## Calculated minimum direct gap, lattice parameter a and maximum zone-centre phonon frequency without LO shift for crystals of space group P6_222

This table holds the calculated minimum direct gap, lattice parameter a and maximum zone-centre phonon frequency without LO shift of 6 crystals of space group P6_222. The calculations were done in the unnamed code at the PBEsol level.

```
crystal,minimum direct gap (eV),a (Å),"max. phonon at Γ, no LO shift (cm⁻¹)"
CO2,6.40,4.251,1241
SiO2,5.73,5.080,1175
TiO2,3.52,5.706,975
GeO2,3.25,5.382,1004
SnO2,2.02,5.978,883
MoSn2,0.33,5.178,213
```

On the whole, a higher maximum zone-centre phonon frequency without LO shift tends to come with a larger minimum direct gap. This does not hold for GeO2 and TiO2. The maximum zone-centre phonon frequency without LO shift of GeO2 is higher (1004 cm⁻¹ against 975 cm⁻¹), but its minimum direct gap of 3.25 eV is smaller than the 3.52 eV of TiO2. CO2 has the highest maximum zone-centre phonon frequency without LO shift of all entries (1241 cm⁻¹), while MoSn2 has the lowest (213 cm⁻¹).